The table below lists the density of states near the Fermi level and work function of 11 films with (001) faces, all calculated with PBE in CP2K. The crystal structures were relaxed beforehand with PBEsol.

| crystal | crystal structure | film | DOS within 0.2 eV of the Fermi level (states/eV per atom) | work function (eV) |
|---|---|---|---|---|
| TiN(001) | rock salt | 12.6 Å | 0.355 | 2.84 |
| WMo2(001) | I4/mmm | 18.8 Å | 0.779 | 3.81 |
| MgPb(001) | Pmma | 5.3 Å | 0.499 | 4.13 |
| TiSi(001) | Pnma | 9.9 Å | 0.833 | 4.14 |
| PtRu2(001) | Immm | 8.2 Å | 1.586 | 4.32 |
| Ag(001) | fcc | 6.1 Å | 0.339 | 4.36 |
| RuO2(001) | rutile | 6.2 Å | 0.562 | 4.44 |
| Hf3Co2Ge3(001) | Cmcm | 13.2 Å | 0.691 | 4.44 |
| CoRuSi2(001) | P2_1 | 13.7 Å | 0.466 | 4.59 |
| NbGaSi2(001) | P2_1 | 15.0 Å | 0.373 | 4.60 |
| PdSi(001) | Pnma | 9.2 Å | 0.445 | 4.63 |

The density of states near the Fermi level is highest for PtRu2(001), at 1.586 states/eV per atom, and lowest for Ag(001), at 0.339 states/eV per atom. The work function does not follow the density of states near the Fermi level in any clear way in this set. Taking only the 3 crystals that contain ruthenium, the average density of states near the Fermi level is 0.871 states/eV per atom, compared with 0.539 states/eV per atom for those that do not.